## Gap between filled and empty levels and outward shift of the neighbours of point defects in crystals that contain selenium

Below are calculated values of the gap between filled and empty levels and outward shift of the neighbours for 11 point defects in crystals that contain selenium, obtained with rVV10 in the unnamed code.

```
crystal      crystal structure                                                                  defect  gap between filled and empty levels (eV)  mean outward shift of neighbours (Å)
WTeSe                   P6_3mc                                            Se vacancy, cell of 23 atoms                                     0.473                                 -0.13
WMo3Te7Se                 P3m1                              Te vacancy (site 7 of 7), cell of 35 atoms                                     0.343                                 -0.26
GeSnSe2                 Pmn2_1                             Se vacancy (next to 3 Ge), cell of 31 atoms                                     0.328                                 -0.43
GeSb2Te2Se2                  –                      Se vacancy (next to 3 Sb), sheet, cell of 27 atoms                                     0.250                                 -0.07
Mo4Te5Se3                   Cm                              Te vacancy (site 3 of 5), cell of 23 atoms                                     0.124                                 -0.09
GeSb2Te3Se                 R3m  Se vacancy, −1.5% biaxial strain in the (0001) plane, cell of 27 atoms                                     0.123                                 -0.07
WMo3Te4Se4                P3m1                              Te vacancy (site 3 of 4), cell of 35 atoms                                     0.089                                  0.13
WMoTeSe3                    Cm             Te-on-Mo antisite (next to 5 Se and 1 Te), cell of 24 atoms                                     0.019                                  0.23
W4Te7Se                     Pm                        Te-on-W antisite (site 2 of 4), cell of 24 atoms                                     0.000                                  0.33
Mo4Te7Se                    Cm                              Mo vacancy (site 4 of 4), cell of 23 atoms                                     0.000                                 -0.03
Ge4SnTe4Se                 R3m                              Ge vacancy (site 4 of 4), cell of 29 atoms                                     0.000                                  0.03
```

The outward shift of the neighbours tends to run against the gap between filled and empty levels, being smaller for most crystals whose gap between filled and empty levels is larger. The Se vacancy in WTeSe and the Se vacancy in GeSnSe2 go against this tendency: with a gap between filled and empty levels of 0.473 eV, the Se vacancy in WTeSe exceeds the Se vacancy in GeSnSe2 (0.328 eV) in this respect, yet its outward shift of the neighbours, -0.13 Å, is larger than that of the Se vacancy in GeSnSe2, -0.43 Å.